### Maximum shift of a host atom and maximum gap near the Fermi level of fluorine interstitials

Listed below are the maximum shift of a host atom and maximum gap near the Fermi level of 11 fluorine interstitials, as calculated using PBEsol and the GPAW 26.7.0 code.

```
crystal,crystal structure,defect,max. shift of a host atom (Å),max. gap near the Fermi level (eV)
SiGe,zinc blende,"F interstitial, cell of 33 atoms",0.828,0.256
GaAl3As4,Amm2,"F interstitial, cell of 33 atoms",0.333,1.110
Ge3N4,I-43d,"F interstitial, cell of 29 atoms",0.268,1.533
Rb4MoS4,P-43m,"F interstitial, cell of 37 atoms",0.122,1.779
AlP,wurtzite,"F interstitial, cell of 37 atoms",0.251,1.814
Al2S3,R-3c,"F interstitial, cell of 31 atoms",0.587,2.010
GeO2,P3_221,"F interstitial, cell of 28 atoms",0.850,2.174
Al2PbS4,Cccm,"F interstitial, cell of 29 atoms",0.650,2.449
BaIF,P4/nmm,"F interstitial, cell of 25 atoms",0.406,3.150
Si3GeO8,C2,"F interstitial, cell of 25 atoms",0.805,3.884
ZrHf2GeO8,I-42m,"F interstitial, cell of 25 atoms",0.328,3.977
```

No clear relation between the maximum gap near the Fermi level and the maximum shift of a host atom is apparent in these data. Among the crystals considered, the F interstitial in ZrHf2GeO8 has the largest maximum gap near the Fermi level (3.977 eV) and the F interstitial in SiGe the smallest (0.256 eV).